## Computed minimum direct gaps of selected crystals of space group R-3 that contain oxygen

We report calculated minimum direct gaps for 10 crystals of space group R-3 that contain oxygen. Calculations used PBE in Quantum ESPRESSO. The mean atomic mass column is obtained from composition alone, not from the calculations.

| crystal | mean atomic mass (u) | minimum direct gap (eV) |
|---|---|---|
| W3MoO12 | 52.5 | 0.442 |
| MoSnH2O6 | 31.3 | 1.920 |
| Y6MoO12 | 43.2 | 2.398 |
| MgTiB2O6 | 19.0 | 2.893 |
| La4Ti3O12 | 46.9 | 3.001 |
| La4Zr3O12 | 53.8 | 4.015 |
| La4Hf3O12 | 67.5 | 4.396 |
| LiTaO3 | 47.2 | 4.484 |
| Ba2MgB6O12 | 26.5 | 5.544 |
| Li8HfO6 | 22.0 | 5.577 |

No correlation between mean atomic mass and minimum direct gap can be identified from these values. The minimum direct gap ranges from 0.442 eV for W3MoO12 to 5.577 eV for Li8HfO6. Calculations of this type do not determine synthesisability. Several of the crystals considered may exist only on paper.